**Calculated transverse speed of sound, density and mean nearest-neighbour distance of crystals that contain chlorine**

Below are the calculated transverse speed of sound, density and mean nearest-neighbour distance of 11 crystals that contain chlorine. All values were obtained with PBE+D3(BJ) in CP2K.

```
crystal                     transverse speed of sound (km/s)  density (g/cm³)  mean nearest-neighbour distance (Å)
LiCl (rock salt)                                        3.59             2.21                               2.5154
Au2ICl (Amm2)                                           1.04             8.61                               2.5682
Cd2AsCl (R3m)                                           1.23             4.72                               2.6254
Cd2AsCl (P3m1)                                          1.17             4.75                               2.6265
CsPbCl3 (cubic perovskite)                              1.62             4.07                               3.0681
BaCl2 (Pnma)                                            1.81             3.85                               3.1365
KCl (rock salt)                                         2.25             1.99                               3.1429
BaCl2 (P-62m)                                           1.99             3.88                               3.1672
BaCl2 (fluorite)                                        1.88             3.45                               3.1936
RbCl (rock salt)                                        1.75             2.76                               3.3129
CsRbCl2 (P4/mmm)                                        1.74             3.60                               3.5136
```

The transverse speed of sound ranges from 1.04 km/s for Au2ICl to 3.59 km/s for LiCl. Crystals with a higher density tend to have a lower transverse speed of sound. The tendency does not hold for BaCl2 (P-62m) and RbCl. Although BaCl2 (P-62m) has the higher density, 3.88 g/cm³ compared with 2.76 g/cm³, its transverse speed of sound of 1.99 km/s is higher than the 1.75 km/s of RbCl.